Calculated effective electron mass, band gap and effective hole mass of crystals of three elements

The table lists the effective electron mass, band gap and effective hole mass of 13 crystals of three elements, calculated with PBEsol in GPAW 26.7.0. The crystal structures had been relaxed beforehand with PBE. Mean atomic masses are taken from the chemical formula, not calculated.

```
crystal  structure  mean atomic mass (u)  electron mass (mₑ)  band gap (eV)  hole mass (mₑ)
TiSiO4     P-42_1m                 23.32               2.077           1.56             1.9
Rb4SeS4      P-43m                 61.01               1.865           1.45             6.9
TiSiO4       P-3m1                 23.32               1.236           3.25             1.1
LuCrO3        R-3c                 54.99               1.101           1.48             7.7
TlReS4    I4_1/amd                 86.47               0.702           0.75             0.8
CdPbF4      P4/mmm                 65.93               0.482           2.77             2.3
Na2HCl      P4/mbm                 20.61               0.451           2.59             1.0
MgSiO3        C2/c                 20.08               0.423           4.46             3.5
LiBS2        I-42d                 20.47               0.420           2.34             0.5
Si3SnO8       Immm                 27.58               0.330           3.22             1.4
Al3InO6         Cm                 29.18               0.319           2.37             5.6
HfAg4S4      I-42m                 82.02               0.303           0.92             1.9
InHO2       Pmn2_1                 36.96               0.220           1.68             1.0
```

The effective electron mass does not follow the effective hole mass in any clear way.

Band gaps from PBEsol typically fall below experimental values.